## Computed Debye temperature, density, volume per atom and maximum zone-centre phonon frequency without LO shift of crystals of two elements

For 19 crystals of two elements, the Debye temperature, density, volume per atom and maximum zone-centre phonon frequency without LO shift were calculated with optB86b-vdW in VASP 6.6.1 and collected in the table below.

| crystal | elastic Debye temperature (K) | density (g/cm³) | volume per atom (Å³) | max. phonon at Γ, no LO shift (cm⁻¹) |
|---|---|---|---|---|
| TaC (rock salt) | 581 | 14.38 | 11.1 | 549.74 |
| HfN (rock salt) | 504 | 13.89 | 11.5 | 502.68 |
| ThBi (NiAs type) | 159 | 10.61 | 34.5 | 125.07 |
| ThSn3 (Cu3Au type) | 210 | 9.24 | 26.4 | 137.31 |
| Co2P (antifluorite) | 586 | 7.32 | 11.3 | 409.29 |
| AlCo (CsCl type) | 625 | 6.26 | 11.4 | 333.36 |
| GaN (zinc blende) | 610 | 6.02 | 11.5 | 530.28 |
| CdSe (zinc blende) | 172 | 5.47 | 29.1 | 163.14 |
| GaSb (zinc blende) | 247 | 5.44 | 29.2 | 215.09 |
| InAs (zinc blende) | 230 | 5.43 | 29.0 | 203.98 |
| GaAs (zinc blende) | 324 | 5.17 | 23.2 | 258.09 |
| ScN (rock salt) | 902 | 4.32 | 11.3 | 303.91 |
| LiGa (Fd-3m) | 342 | 4.25 | 15.0 | 359.02 |
| AlSb (zinc blende) | 280 | 4.14 | 29.8 | 309.27 |
| SiGe (zinc blende) | 442 | 3.81 | 22.0 | 399.44 |
| AlAs (zinc blende) | 379 | 3.64 | 23.3 | 350.57 |
| AlN (zinc blende) | 925 | 3.22 | 10.6 | 649.00 |
| AlP (zinc blende) | 542 | 2.33 | 20.7 | 432.02 |
| LiAl (Fd-3m) | 576 | 1.75 | 16.1 | 363.27 |

AlN came out with the highest Debye temperature (925 K), while ThBi had the lowest (159 K). A higher Debye temperature tended to go with a smaller volume per atom in this table. AlCo and TaC did not fit this. The Debye temperature of AlCo was higher (625 K against 581 K), but its volume per atom, 11.4 Å³, was larger than the 11.1 Å³ of TaC. Along AlAs 379 K, GaAs 324 K, InAs 230 K, one element moved down its group while the others stayed the same, and each step lowered the Debye temperature. Of the crystals in the table, 4 contain nitrogen. Their mean Debye temperature was 735 K, against 380 K for the others.